## Summary of lattice parameter c and density for crystals of space group I-4 that contain selenium

The table lists the lattice parameter c and density of 10 crystals of space group I-4 that contain selenium, calculated with SevenNet-0 in SevenNet.

| crystal | c (Å) | density (g/cm³) |
|---|---|---|
| Cu2ZnSnSe4 | 11.522 | 5.44 |
| Ga4Ge2SeS | 11.375 | 4.69 |
| Ga2CuAgSe4 | 11.333 | 5.38 |
| TlCu2BSe4 | 11.305 | 6.29 |
| ZnAlGaSe4 | 11.045 | 4.53 |
| MgGa2Se4 | 11.031 | 4.34 |
| AlGaCdSe4 | 11.022 | 4.63 |
| MgAlGaSe4 | 11.001 | 3.97 |
| ZnAl2Se4 | 10.990 | 4.13 |
| Al2CdSe4 | 10.921 | 4.26 |

- As a tendency, crystals with a larger lattice parameter c also showed a higher density.
- This did not hold for Ga4Ge2SeS and TlCu2BSe4. Ga4Ge2SeS had a larger lattice parameter c (11.375 Å, against 11.305 Å for TlCu2BSe4), and yet its density was lower: 4.69 g/cm³ against 6.29 g/cm³.
- For density, the extremes were TlCu2BSe4 at 6.29 g/cm³ and MgAlGaSe4 at 3.97 g/cm³.
- Taken as a group, the 3 crystals that contain copper averaged 5.70 g/cm³ in density, the remaining ones 4.36 g/cm³.